For 9 crystals that contain tin, the table reports band gap, density and mean nearest-neighbour distance as obtained from calculations with revPBE+D3(BJ). These calculations were carried out in CP2K. The column of mean atomic masses is derived from the formulas, not from the calculations.

| crystal | band gap (eV) | density (g/cm³) | mean nearest-neighbour distance (Å) | mean atomic mass (u) |
|---|---|---|---|---|
| GeSnO4 (I-4m2) | 0.9 | 5.66 | 1.9429 | 42.6 |
| SnO2 (Imma) | 1.6 | 3.88 | 1.9844 | 50.2 |
| Si3Ge2SnC2 (P3m1) | 0.0 | 4.64 | 2.0608 | 46.5 |
| GeSnS2O2 (Cmmm) | 0.0 | 5.13 | 2.1272 | 47.9 |
| Si5Sn2C (Cmm2) | 0.0 | 4.09 | 2.1866 | 48.7 |
| SnO (P4/nmm) | 0.0 | 6.37 | 2.2630 | 67.4 |
| In5Cu3Sn3Sb (Amm2) | 0.0 | 7.38 | 2.7385 | 103.6 |
| MgSnS2 (P4/mmm) | 0.0 | 4.14 | 2.7458 | 51.8 |
| AuSn4 (Ccce) | 0.0 | 8.95 | 2.8771 | 134.4 |

Across the table, the mean nearest-neighbour distance is largest for AuSn4 and smallest for GeSnO4. The two values are 2.8771 Å and 1.9429 Å. In most cases, a larger mean nearest-neighbour distance goes with a higher mean atomic mass. A counterexample is found in GeSnS2O2 and SnO2. With 2.1272 Å against 1.9844 Å, GeSnS2O2 has the larger mean nearest-neighbour distance. With 47.9 u against 50.2 u, its mean atomic mass is still lower than that of SnO2. In5Cu3Sn3Sb and MgSnS2 have nearly the same mean nearest-neighbour distance, 2.7385 Å and 2.7458 Å. Their mean atomic masses differ clearly, at 103.6 u and 51.8 u.